**Crystals of space group Pm-3m: lattice parameter a and density**

This table contains calculated values of lattice parameter a and density for 7 crystals of space group Pm-3m. The calculations used B3LYP and were carried out in VASP 6.6.1.

| crystal | a (Å) | density (g/cm³) |
|---|---|---|
| Hf | 2.939 | 11.67 |
| Nb | 2.768 | 7.27 |
| Au | 2.803 | 14.86 |
| Ga | 2.759 | 5.51 |
| Sb | 3.115 | 6.69 |
| Ge | 2.758 | 5.75 |
| As | 2.764 | 5.89 |

The largest lattice parameter a in the table belongs to Sb (3.115 Å), the smallest to Ge (2.758 Å). On the whole, density follows lattice parameter a. Entries with a larger lattice parameter a mostly show a higher density. Compare Sb (lattice parameter a 3.115 Å, density 6.69 g/cm³) with Au (lattice parameter a 2.803 Å, density 14.86 g/cm³). Here the crystal with the larger lattice parameter a has the lower density.